Distance to the site's neighbours and change in volume per atom in arsenic-doped crystals

Calculated with PET-OMAD-S in UPET: distance to the site's neighbours and change in volume per atom of 15 arsenic-doped crystals.

```
crystal    crystal structure                      defect  mean distance to neighbours (Å)  change in volume (%)
Ge3C5                  P-43m  As-doped, cell of 64 atoms                           1.9512                   0.0
Si3C                    C2/m  As-doped, cell of 32 atoms                           2.0511                   4.5
ZnS              zinc blende  As-doped, cell of 32 atoms                           2.3538                   1.2
Si5Ge                   P3m1  As-doped, cell of 36 atoms                           2.4182                   0.0
Si2GeSn                  R3m  As-doped, cell of 28 atoms                           2.4317                  -1.6
CaSi2                   R-3m  As-doped, cell of 48 atoms                           2.4665                  -0.1
Ni4Si3Ge                  Pm  As-doped, cell of 32 atoms                           2.4715                   0.2
Si5Ge9                   R3m  As-doped, cell of 42 atoms                           2.5010                   0.7
Ge                  P6_3/mmc  As-doped, cell of 32 atoms                           2.5129                   0.5
HgCdTe2                P-4m2  As-doped, cell of 32 atoms                           2.5698                  -1.5
InP              zinc blende  As-doped, cell of 32 atoms                           2.6162                   0.6
TlAgTe                  Pnma  As-doped, cell of 24 atoms                           2.6364                  -2.8
W2MoSi6                 Fmmm  As-doped, cell of 27 atoms                           2.6411                   0.7
BaMgAgGe2              I-4m2  As-doped, cell of 25 atoms                           2.7384                   0.0
TiSi2                   Cmcm  As-doped, cell of 30 atoms                           2.7923                   0.7
```

2.7923 Å for As-doped TiSi2 is the largest distance to the site's neighbours listed. The smallest is 1.9512 Å, for As-doped Ge3C5. Sorting by distance to the site's neighbours does not bring out any clear order in change in volume per atom. As-doped TlAgTe and As-doped W2MoSi6 have nearly the same distance to the site's neighbours, 2.6364 Å and 2.6411 Å. Their change in volume per atom differs clearly: -2.8 % against 0.7 %.